The table below lists the electron affinity, band gap and mean nearest-neighbour distance of 13 films with (0001) faces. All values were calculated with PBE using GPAW.

| crystal | crystal structure | film | electron affinity (eV) | band gap (eV) | mean nearest-neighbour distance (Å) |
|---|---|---|---|---|---|
| MgO(0001) | P6_3/mmc | 8.5 Å | 2.22 | 3.327 | 2.034 |
| GeO2(0001) | P3_121 | 7.7 Å | 5.67 | 2.538 | 1.784 |
| Te(0001) | P3_221 | 6.0 Å | 5.20 | 0.419 | 3.088 |
| Cu3AgO2(0001) | – | 12 Å, O at the surface | 4.54 | 0.815 | 1.930 |
| TiC(0001) | P6_3/mmc | 8.6 Å | 4.06 | 0.400 | 2.077 |
| Na3P(0001) | P6_3/mmc | 8.8 Å | 2.17 | 0.497 | 2.908 |
| LuF3(0001) | P-3c1 | 10.3 Å | 2.09 | 6.721 | 2.269 |
| Al2O3(0001) | R-3c | 4.4 Å | 2.23 | 3.334 | 1.758 |
| MgSiO3(0001) | R-3 | 9.1 Å | 1.11 | 4.040 | 1.829 |
| In2S3(0001) | R-3c | 6.0 Å | 4.68 | 1.269 | 2.472 |
| K2O(0001) | P-3 | 13.6 Å | 1.45 | 0.220 | 2.630 |
| Sn3N4(0001) | P6_3/m | 3.5 Å | 4.89 | 1.171 | 2.031 |
| K3P(0001) | P6_3/mmc | 15.2 Å | 1.86 | 0.246 | 3.345 |

The electron affinity ranges from 1.11 eV for MgSiO3(0001) to 5.67 eV for GeO2(0001). Within this set of crystals, the mean nearest-neighbour distance shows no evident dependence on the electron affinity.